Crystals that contain indium compared by effective electron mass and Poisson's ratio

Here we compare effective electron mass and Poisson's ratio for 10 crystals that contain indium. The values come from calculations with PBE, run in GPAW 26.7.0.

| crystal | electron mass (mₑ) | Poisson's ratio |
|---|---|---|
| Al2InSb3 (P3m1) | 0.038 | 0.2622 |
| InF3 (ReO3 type) | 0.405 | 0.3233 |
| ScGaInN3 (P3m1) | 0.171 | 0.2648 |
| CsInI2 (P-3m1) | 0.406 | 0.3218 |
| InI (CsCl type) | 0.297 | 0.3445 |
| AlIn3P4 (P-43m) | 0.092 | 0.2756 |
| InP (zinc blende) | 0.039 | 0.2721 |
| AlGaIn2S6 (R3) | 0.095 | 0.3383 |
| AlIn2N3 (I-4m2) | 0.074 | 0.2971 |
| AlGaInAs3 (Imm2) | 0.026 | 0.2591 |

In most cases, the effective electron mass is larger when the Poisson's ratio is higher. This is a tendency, not a law. Not every crystal fits. AlIn2N3 has a higher Poisson's ratio than ScGaInN3 (0.2971 against 0.2648), but a smaller effective electron mass (0.074 mₑ against 0.171 mₑ).